Volume per atom and band gap of crystals that contain lead

The table below gathers 10 crystals that contain lead and gives their volume per atom and band gap, all calculated with PBE in the unnamed plane-wave code.

```
crystal	structure	volume per atom (Å³)	band gap (eV)
PbO3	I4/mmm	11.8	0.0
PbF2	Imm2	18.0	4.4
Ta2PbO3	P6/mmm	18.9	0.0
SnPb5O6	P4mm	22.3	1.5
TlPbF3	cubic perovskite	22.9	1.9
ScPb	WC type	25.7	0.0
Pb2O	Pn-3m	27.4	0.0
PbTe	P4mm	32.1	0.0
PbSe	P6_3/mmc	36.8	1.2
PbSe	Fmm2	58.5	1.6
```

Knowing the volume per atom of a crystal here says little about its band gap, as the two do not follow each other in any clear way.